Calculated surface energy and mean nearest-neighbour distance of films with (0001) faces

Using UPET and PET-MAD-S 1.6, we calculated the surface energy and mean nearest-neighbour distance of 7 films with (0001) faces, and the table that follows lists them for each crystal.

```
crystal,crystal structure,film,surface energy (J/m²),mean nearest-neighbour distance (Å)
Li3Bi(0001),P6_3/mmc,12.7 Å,0.4,2.74
MgGeO3(0001),R-3,9.3 Å,1.1,1.89
Y2O3(0001),R-3c,7.6 Å,1.6,2.16
PtIr3(0001),P6_3/mmc,9.0 Å,2.2,2.68
Ti(0001),hcp,18.3 Å,2.2,2.82
Zr(0001),P6/mmm,5.2 Å,2.3,2.86
SiO2(0001),P3_221,14.7 Å,2.5,1.59
```

As for the surface energy, the two ends of the range are marked by SiO2(0001) with 2.5 J/m² and by Li3Bi(0001) with 0.4 J/m². The mean nearest-neighbour distance and the surface energy do not appear to be related in any clear way for these crystals.